Computed maximum atomic spin moments of crystals of the Cu3Au type

The table lists 9 crystals of the Cu3Au type with their maximum atomic spin moments. We calculated these values with r2SCAN, using VASP 6.6.1. All structures had been relaxed with PBEsol before these calculations. The mean atomic mass column requires no calculation. The formula alone determines it.

| crystal | max. spin moment of an atom (μB) | mean atomic mass (u) |
|---|---|---|
| GdPd3 | 6.821 | 119 |
| FePd3 | 3.480 | 94 |
| Fe3Ge | 2.605 | 60 |
| FePt3 | 3.478 | 160 |
| CrAu3 | 3.999 | 161 |
| ZnNi3 | 0.502 | 60 |
| Co3Au | 1.939 | 93 |
| AlNi3 | 0.325 | 51 |
| FeNi3 | 3.135 | 58 |

At 6.821 μB, GdPd3 shows the largest maximum atomic spin moment of the set. AlNi3 shows the smallest, with 0.325 μB. A larger maximum atomic spin moment usually goes with a higher mean atomic mass in this set. Compare FeNi3 with Co3Au. The maximum atomic spin moment is larger for FeNi3 (3.135 μB against 1.939 μB). The mean atomic mass is lower for FeNi3 (58 u against 93 u). Along the series FeNi3 3.135 μB, FePd3 3.480 μB, FePt3 3.478 μB, one element moves down its group. The maximum atomic spin moment does not change in one direction throughout. FePd3 and FePt3 have nearly the same maximum atomic spin moment, at 3.480 μB and 3.478 μB. Their mean atomic masses differ clearly, at 94 u and 160 u. We separate the 3 crystals that contain nickel from the rest. Their mean maximum atomic spin moment is 1.321 μB, against 3.720 μB for the others.